Tabulated substitution energy and change in volume per atom for point defects in crystals that contain molybdenum

The table that follows gives calculated values of substitution energy and change in volume per atom for 13 point defects in crystals that contain molybdenum. All calculations were run in UPET with PET-OMat-S.

| crystal | crystal structure | defect | substitution energy (eV) | change in volume (%) |
|---|---|---|---|---|
| HfMoC | P31m | Si-doped, cell of 27 atoms | 1.619 | 3.2 |
| CoMo3B3 | Cmcm | Mn-doped, cell of 42 atoms | 0.248 | 0.2 |
| ZrHfWMo3 | R3m | Re-doped, cell of 24 atoms | −0.528 | −0.2 |
| TiNb2MoSi8 | C222 | In-doped, cell of 24 atoms | 1.744 | 2.9 |
| ZrHfMo4 | F-43m | Ti-doped, cell of 24 atoms | 0.559 | −0.7 |
| W2MoSi4Ge2 | Cm | Sb-doped, cell of 27 atoms | 1.482 | 2.0 |
| TiMoN2 | P6_3/mmc | Nb-doped, cell of 32 atoms | −1.255 | 0.7 |
| Mo5SiB2 | I4/mcm | In-doped, cell of 32 atoms | 3.349 | 2.3 |
| TiAl6Mo | C2/m | V-doped, cell of 48 atoms | 0.086 | −0.2 |
| TiNb2MoN4 | P-3m1 | Mn-doped, cell of 32 atoms | 2.354 | −1.2 |
| RuMo | WC type | Cu-doped, cell of 36 atoms | 0.592 | −0.2 |
| NiMoSi | half-Heusler | Pd-doped, cell of 24 atoms | 0.418 | 3.4 |
| TiNb2Mo3 | P4/mmm | Ta-doped, cell of 24 atoms | −0.166 | 0.0 |

The substitution energy gives little indication of the change in volume per atom here. The change in volume per atom ranges from −1.2 % for Mn-doped TiNb2MoN4 to 3.4 % for Pd-doped NiMoSi.